The table lists the mean nearest-neighbour distance and surface energy of 8 films that contain silicon, calculated with SevenNet-0 in SevenNet.

```
crystal,crystal structure,film,mean nearest-neighbour distance (Å),surface energy (J/m²)
CoNiSiGe(010),Pmc2_1,11.6 Å,2.31,1.66
NiIrSi2(110),Pmm2,8.9 Å,2.37,0.82
CoNiSi2(010),Pmc2_1,17.3 Å,2.29,2.73
SiSn(100),I-4m2,13.4 Å,2.80,0.26
NiPdSiGe(010),Pmc2_1,11.8 Å,2.38,1.38
HfTiSi4(001),P2/c,9.1 Å,2.53,1.28
NiSi(100),Pnma,13.0 Å,2.30,1.68
Al2Si2O7(001),C2/c,8.8 Å,1.65,1.30
```

Crystals with a higher surface energy mostly have a smaller mean nearest-neighbour distance. CoNiSiGe(010) goes against this: its surface energy is higher than that of Al2Si2O7(001) (1.66 J/m² against 1.30 J/m²), yet its mean nearest-neighbour distance is larger (2.31 Å against 1.65 Å). With surface energy 1.28 J/m² for HfTiSi4(001) and 1.30 J/m² for Al2Si2O7(001), the two are close, yet their mean nearest-neighbour distances differ clearly: 2.53 Å against 1.65 Å.